Let's start with the table. It holds the longitudinal speed of sound, mean nearest-neighbour distance and transverse speed of sound of 9 crystals of three elements, all computed with EAM in LAMMPS 22 Jul 2025.

```
crystal,longitudinal speed of sound (km/s),mean nearest-neighbour distance (Å),transverse speed of sound (km/s)
Ti2Co3Ag (R-3m),5.42,2.600,2.65
Co5Ni2Cu (P3m1),5.41,2.502,2.77
CoNi6Pd (P4/mmm),5.32,2.500,2.74
TaW2Mo (C2/c),5.11,2.763,2.73
Fe2CoNi2 (I4mm),5.08,2.501,2.51
Co5Ni4Ag (P3m1),5.06,2.500,2.51
Co2CuAg (P2/m),4.64,2.625,2.16
AlCoPt (half-Heusler),4.35,2.470,1.30
Ta8Ni3Pt (Ibam),3.93,2.567,1.86
```

If you look for a relation between the longitudinal speed of sound and the mean nearest-neighbour distance here, you won't find a clear one. The mean nearest-neighbour distance is largest for TaW2Mo (2.763 Å) and smallest for AlCoPt (2.470 Å).